# Computed values for crystals that contain gallium: density and maximum zone-centre phonon frequency without LO shift

The following table gives calculated values for 11 crystals that contain gallium: the density and maximum zone-centre phonon frequency without LO shift, obtained with PET-MAD-S 1.6 in UPET 0.3.1. Note on the mass column: these values follow from the formulas and are not calculated results.

```
crystal      structure  density (g/cm³)  mean atomic mass (u)  max. phonon at Γ, no LO shift (cm⁻¹)
GaAg         CsCl type              8.5                  88.8                                114.99
ZnGaAgAs2         P2/m              6.6                  78.6                                184.74
GaN          rock salt              7.4                  41.9                                266.83
Ga6Sb3AsP2          Pm              5.1                  76.7                                335.08
GaInP2           P-4m2              4.5                  61.6                                340.87
GaIn4P5           Imm2              4.6                  68.4                                352.25
AlGa4As5         I-4m2              4.9                  68.0                                382.20
Ga6SbN5             Cm              6.2                  50.8                                684.46
Ga4In2Sb3N3         Cm              6.3                  76.3                                719.89
Ga4N3F3             C2              5.8                  37.8                                779.31
Al3GaB2N6         P3m1              3.9                  21.4                               1190.05
```

The mean atomic mass mostly runs against the maximum zone-centre phonon frequency without LO shift: crystals with a higher maximum zone-centre phonon frequency without LO shift generally show a lower mean atomic mass. The trend does not hold for Ga4In2Sb3N3 and GaN. Although Ga4In2Sb3N3 has the higher maximum zone-centre phonon frequency without LO shift, 719.89 cm⁻¹ compared with 266.83 cm⁻¹, its mean atomic mass of 76.3 u is higher than that of GaN, 41.9 u.